We run MACE-MPA-0+D3(BJ) calculations in MACE on 6 crystals of space group Pmc2_1 that contain selenium and collect their formation energy, density and lattice parameter a in the table below.

```
crystal,formation energy (eV/atom),density (g/cm³),a (Å)
Cd2TeSe,-0.46,5.63,4.47
Mo2SeS3,-0.91,5.55,3.20
W2SeS3,-0.85,8.13,3.18
Sn2SeS3,-0.52,4.98,3.69
Sb4Se3S3,-0.33,5.34,3.92
Sb2SeSI2,-0.53,5.44,4.12
```

Cd2TeSe has the largest lattice parameter a in the table, 4.47 Å, and W2SeS3 has the smallest, 3.18 Å. When the lattice parameter a goes up, the formation energy mostly goes up with it. Take Cd2TeSe and Sb4Se3S3. The lattice parameter a of Cd2TeSe is larger, 4.47 Å against 3.92 Å, but its formation energy, -0.46 eV/atom, is lower than that of Sb4Se3S3, -0.33 eV/atom.